## Table of transverse speed of sound, minimum optical phonon frequency, shear modulus and formation energy for crystals of space group R3

For 17 crystals of space group R3, the table gives the transverse speed of sound, minimum optical phonon frequency, shear modulus and formation energy as calculated with SevenNet-l3i5 in SevenNet.

| crystal | transverse speed of sound (km/s) | min. optical phonon at Γ (cm⁻¹) | shear modulus (GPa) | formation energy (eV/atom) |
|---|---|---|---|---|
| Co4SiGe3 | 2.6 | 128.3 | 55.8 | -0.33 |
| Ru4SiGe3 | 2.3 | 93.1 | 48.5 | -0.38 |
| Ni8Si7Ge | 2.1 | 82.0 | 28.9 | -0.40 |
| Al2Hg3S6 | 1.7 | 23.4 | 14.6 | -0.53 |
| Ir8Si7Ge | 1.6 | 22.0 | 35.1 | -0.55 |
| In2GeSnO6 | 2.6 | 91.8 | 43.5 | -1.42 |
| GaIn2BiO6 | 2.6 | 97.2 | 50.4 | -1.48 |
| MgZnSn2O6 | 3.1 | 115.5 | 56.4 | -1.80 |
| MgZnGe2O6 | 3.6 | 122.2 | 70.5 | -1.84 |
| TaNbAg2O6 | 1.7 | 51.0 | 22.1 | -1.87 |
| AlGaIn2O6 | 3.5 | 135.0 | 77.2 | -1.96 |
| HfZn2SnO6 | 3.1 | 66.7 | 69.8 | -2.08 |
| NaNb2CuO6 | 2.6 | 63.2 | 35.4 | -2.09 |
| ScGa3O6 | 3.6 | 145.3 | 73.4 | -2.22 |
| LuGa3O6 | 3.0 | 125.6 | 66.4 | -2.25 |
| MgZnSi2O6 | 4.6 | 152.2 | 91.6 | -2.41 |
| LaScAlBiO6 | 2.7 | 90.1 | 44.9 | -2.62 |

On the whole, the shear modulus is higher where the minimum optical phonon frequency is higher. Compare Ru4SiGe3 with HfZn2SnO6. The minimum optical phonon frequency of Ru4SiGe3 is higher (93.1 cm⁻¹ against 66.7 cm⁻¹), while its shear modulus is lower (48.5 GPa against 69.8 GPa). Another case to look at is Co4SiGe3 compared with MgZnGe2O6. Although Co4SiGe3 has the higher minimum optical phonon frequency of the two, at 128.3 cm⁻¹ against 122.2 cm⁻¹, its shear modulus is lower: 55.8 GPa for Co4SiGe3, 70.5 GPa for MgZnGe2O6. For the minimum optical phonon frequency, the extremes are MgZnSi2O6 at 152.2 cm⁻¹ and Ir8Si7Ge at 22.0 cm⁻¹. Grouping the crystals helps here: the 3 that contain magnesium have a mean minimum optical phonon frequency of 130.0 cm⁻¹, the rest a mean of 86.8 cm⁻¹.